For 9 point defects in crystals that contain phosphorus, the table gives the maximum shift of a host atom and outward shift of the neighbours as calculated with PBE. The calculations were run in VASP.

| crystal | crystal structure | defect | max. shift of a host atom (Å) | mean outward shift of neighbours (Å) |
|---|---|---|---|---|
| Al5As4P | R3m | As vacancy (site 1 of 4), cell of 29 atoms | 0.367 | -0.274 |
| AlIn2AsP2 | P3m1 | As vacancy, cell of 23 atoms | 0.429 | -0.171 |
| Al4AsP3 | P-4m2 | P vacancy (site 2 of 2), +1.5% biaxial strain in the (001) plane, cell of 31 atoms | 0.202 | -0.157 |
| GaInAsP | P3m1 | As vacancy (next to 3 Ga and 1 In), cell of 31 atoms | 0.625 | -0.068 |
| Al4InAs2P3 | R3m | As-on-P antisite (next to 4 Al), cell of 40 atoms | 0.073 | 0.059 |
| Al3As2P | Imm2 | As-on-P antisite, cell of 30 atoms | 0.070 | 0.067 |
| In3AsPN | P3m1 | As-on-P antisite (site 1 of 2), cell of 36 atoms | 0.084 | 0.069 |
| Al2AsP | R3m | As-on-Al antisite (next to 1 As and 3 P), cell of 28 atoms | 0.159 | 0.141 |
| Hg2PBr | R3m | Br-on-P antisite, cell of 28 atoms | 0.711 | 0.269 |

I don't see a clear connection between the outward shift of the neighbours and the maximum shift of a host atom in these results. For the 6 crystals that contain aluminium, the average maximum shift of a host atom is 0.217 Å. For all the others it is 0.473 Å. The maximum shift of a host atom ranges from 0.070 Å for the As-on-P antisite in Al3As2P to 0.711 Å for the Br-on-P antisite in Hg2PBr.